For 13 crystals with the rock-salt structure we calculated the Young's modulus and elastic constant C12 with PET-OMAD-S, using UPET, and the results are collected in the table below.

| crystal | Young's modulus (GPa) | C12 (GPa) |
|---|---|---|
| TlI | 16.3 | 2.82 |
| GeTe | 78.9 | 3.16 |
| RbH | 22.7 | 7.51 |
| NaH | 43.0 | 10.75 |
| CaTe | 63.9 | 15.30 |
| AgI | 33.9 | 29.22 |
| InP | 98.1 | 34.64 |
| CdSe | 78.9 | 37.20 |
| HfAs | 142.6 | 40.45 |
| BaO | 97.3 | 42.67 |
| LiF | 138.4 | 56.67 |
| YN | 289.5 | 70.58 |
| InC | 208.5 | 99.40 |

The highest Young's modulus in the table belongs to YN, at 289.5 GPa, while TlI has the lowest, at 16.3 GPa. There is a general tendency for the Young's modulus to be higher where the elastic constant C12 is higher. AgI and GeTe go against this tendency: with an elastic constant C12 of 29.22 GPa, AgI exceeds GeTe (3.16 GPa) in this respect, yet its Young's modulus, 33.9 GPa, is lower than that of GeTe, 78.9 GPa.